Calculated values, PBE in VASP 6.6.1: minimum direct gap and electron affinity for 16 films with (110) faces, one row per crystal. All geometries come from an earlier relaxation with PBEsol.

```
crystal,crystal structure,film,minimum direct gap (eV),electron affinity (eV)
NaLiCl2(110),P4/mmm,8.1 Å,5.34,1.4
Mg2P2O7(110),C2/m,15.0 Å,5.05,2.3
CsBr(110),CsCl type,15.0 Å,4.00,1.2
MgSiN2(110),I-42d,8.1 Å,2.67,2.8
Mg2CdO3(110),I4/mmm,4.4 Å,2.20,3.2
CdTe(110),zinc blende,4.6 Å,2.00,3.3
Si3Ge2(110),C2/m,"7.7 Å, H-capped",1.64,3.3
GaInP2(110),Pmn2_1,10.7 Å,1.35,3.5
CdGeP2(110),I-42d,10.1 Å,1.12,4.4
PbS(110),rock salt,12.5 Å,1.05,3.4
ZnSe2(110),Pa-3,8.8 Å,0.98,4.2
GaP(110),zinc blende,5.8 Å,0.87,5.0
InN(110),zinc blende,7.1 Å,0.67,4.6
InSb(110),zinc blende,11.5 Å,0.63,3.9
GeSn(110),zinc blende,"10.8 Å, H-capped",0.54,3.9
TiSnSe4(110),Imma,10.4 Å,0.49,5.2
```

The minimum direct gap of NaLiCl2(110), 5.34 eV, is the largest minimum direct gap here, while that of TiSnSe4(110), 0.49 eV, is the smallest minimum direct gap. On the whole the electron affinity falls as the minimum direct gap rises, with some exceptions.

One exception is GaP(110): its minimum direct gap is larger than that of GeSn(110) (0.87 eV against 0.54 eV), yet its electron affinity is larger (5.0 eV against 3.9 eV). The 3 crystals that contain magnesium have a mean minimum direct gap of 3.31 eV, the others one of 1.59 eV.